Here are calculated values for 9 crystals that contain potassium, covering formation energy, mean nearest-neighbour distance and transverse speed of sound, obtained with MACE-MPA-0+D3(BJ) using MACE 0.3.16.

```
crystal           formation energy (eV/atom)  mean nearest-neighbour distance (Å)  transverse speed of sound (km/s)
KSbS2 (R-3m)                          −0.824                                2.877                             2.431
KYS2 (R-3m)                           −2.044                                2.851                             3.086
K2PtI2Br2 (Cmmm)                      −1.256                                2.770                             1.296
K2PtIBr3 (Amm2)                       −1.303                                2.750                             1.302
RbKS3 (Cmc2_1)                        −0.959                                2.552                             1.970
RbKSn2O3 (R-3m)                       −1.621                                2.355                             2.075
K3Ca2SbO6 (Fddd)                      −2.298                                2.253                             3.567
KLaHfSnO6 (P4mm)                      −2.970                                2.194                             3.600
KScZr2O6 (Amm2)                       −3.198                                2.106                             3.431
```

As a rough rule in this table, the formation energy is lower for crystals whose transverse speed of sound is higher, although not every pair follows it. The trend breaks for KSbS2 relative to K2PtIBr3, where a higher transverse speed of sound (2.431 km/s rather than 1.302 km/s) comes with a formation energy that is higher, namely −0.824 eV/atom rather than −1.303 eV/atom. KLaHfSnO6 has the highest transverse speed of sound in the table at 3.600 km/s, while K2PtI2Br2 has the lowest at 1.296 km/s.